### Calculated formation energy and volume per atom for crystals of four elements

For 14 crystals of four elements, the formation energy and volume per atom were computed at the SevenNet-0 level in SevenNet 0.13.0 and are listed here.

```
crystal              formation energy (eV/atom)  volume per atom (Å³)
KScHf2O6 (I-42m)                          −3.18                12.795
Ba3ZrTi2O9 (P4/mmm)                       −3.16                13.947
BaSrTi2O6 (Pmm2)                          −3.16                12.937
SrHfSi3O9 (P-6c2)                         −3.10                13.957
ZrHfSn2O8 (P222)                          −2.49                11.673
CsTlSnF6 (P3m1)                           −2.49                20.925
HfTi2Pb3O9 (P4mm)                         −2.43                13.952
CdCu2SiO4 (Pmn2_1)                        −1.36                12.445
MgZn5Cd2Se8 (P3m1)                        −0.75                25.586
AlGa3As3P (Pm)                            −0.41                22.920
WMoSi3Ge (Amm2)                           −0.38                14.107
Ga2In2AsP3 (R3m)                          −0.28                24.277
GaIn4AsP4 (R3m)                           −0.24                25.859
ScAl2GaSb4 (P4/mmm)                       −0.24                24.558
```

SrHfSi3O9 and WMoSi3Ge had nearly the same volume per atom (13.957 Å³ and 14.107 Å³) but clearly different formation energies (−3.10 eV/atom and −0.38 eV/atom). As a tendency, a larger volume per atom went with a higher formation energy in this table. SrHfSi3O9 and CdCu2SiO4 went against the tendency. The volume per atom was larger for SrHfSi3O9 (13.957 Å³) than for CdCu2SiO4 (12.445 Å³), while the formation energy of SrHfSi3O9 (−3.10 eV/atom) was lower than that of CdCu2SiO4 (−1.36 eV/atom). Taking only the 7 crystals that contain oxygen gave a mean formation energy of −2.70 eV/atom. The other crystals averaged −0.68 eV/atom.